**Work function and density of states near the Fermi level across films with (11-20) faces, as calculated**

The table below lists the work function and density of states near the Fermi level of 9 films with (11-20) faces, all calculated with r2SCAN+rVV10 in VASP 6.6.1. These calculations start from structures that had already been relaxed with PBE.

```
crystal,crystal structure,film,work function (eV),DOS within 0.2 eV of the Fermi level (states/eV per atom)
Zr2CS(11-20),P6_3/mmc,8.6 Å,3.2,0.484
Ca2N(11-20),–,"9 Å, Ca at the surface",2.4,0.301
Y2C(11-20),–,"7 Å, Y at the surface",2.9,0.724
WN(11-20),WC type,8.6 Å,4.6,0.454
TiS(11-20),WC type,9.8 Å,3.7,0.548
Zr2Hf2N3(11-20),R3m,4.8 Å,3.5,0.633
TiMoN2(11-20),P-6m2,8.6 Å,4.2,0.512
Pd2BiSb(11-20),P-6m2,4.2 Å,4.1,0.549
LuYC(11-20),–,"7 Å, Lu at the surface",3.0,0.666
```

Knowing the work function of a crystal here says little about its density of states near the Fermi level.